## Overview of Fermi velocities for crystals of space group P-3m1

I've put the Fermi velocities of 8 crystals of space group P-3m1 into the table below. The figures come from r2SCAN calculations run in VASP 6.6.1. These calculations start from structures relaxed earlier with LDA. I worked out the mean atomic mass from each formula, so it isn't a product of the calculations.

```
crystal  mean Fermi velocity (×10⁵ m/s)  mean atomic mass (u)
ZnPtSb2                           6.199                126.00
ZnPtSn2                          10.280                124.47
ZnPtGe2                           8.546                101.43
Hf2CN                             6.093                 95.75
CoPd                              4.256                 82.68
ZnPtSi2                           8.043                 79.16
MnCu2                             3.630                 60.68
LiTiS2                            4.099                 29.73
```

If you compare two crystals, the one with the higher Fermi velocity usually has the higher mean atomic mass as well. ZnPtGe2 goes against this: its Fermi velocity is higher than that of ZnPtSb2 (8.546 ×10⁵ m/s against 6.199 ×10⁵ m/s), yet its mean atomic mass is lower (101.43 u against 126.00 u). The 4 crystals that contain zinc have a mean Fermi velocity of 8.267 ×10⁵ m/s, compared with 4.519 ×10⁵ m/s for the rest.